The effective electron mass, band gap and effective hole mass listed here for 7 crystals that contain oxygen are calculated values (WC, SIESTA). Geometries come from an earlier relaxation with r2SCAN. The mean atomic mass follows directly from each formula and is not an output of the calculations.

| crystal | structure | electron mass (mₑ) | mean atomic mass (u) | band gap (eV) | hole mass (mₑ) |
|---|---|---|---|---|---|
| HfWO5 | Pm | 0.98 | 63.2 | 1.5 | 2.3 |
| Ca3ZrHfO7 | I4mm | 0.52 | 41.8 | 3.1 | 1.3 |
| SiGeSn2O8 | Cmmm | 0.23 | 38.8 | 1.3 | 1.4 |
| K3TaO8 | I-42m | 1.51 | 35.5 | 3.1 | 3.8 |
| Ba2SrSi6N2O12 | P3 | 0.46 | 32.6 | 4.8 | 2.0 |
| KGaSiO4 | P6_3 | 0.48 | 28.7 | 4.0 | 2.5 |
| KScSiO4 | P6_3 | 0.54 | 25.2 | 4.5 | 2.7 |

Sorting by band gap roughly reverses the order by mean atomic mass, with lower mean atomic masses mostly among crystals of larger band gap. Not every pair fits. Although the band gap of HfWO5 is larger than that of SiGeSn2O8 (1.5 eV, 1.3 eV), its mean atomic mass, 63.2 u, is higher than the 38.8 u of SiGeSn2O8. Of all entries, Ba2SrSi6N2O12 reaches the largest band gap, 4.8 eV, while SiGeSn2O8 has the smallest band gap, 1.3 eV. Crystals that contain potassium (3 in the table) average 3.9 eV in band gap, while the others average 2.7 eV.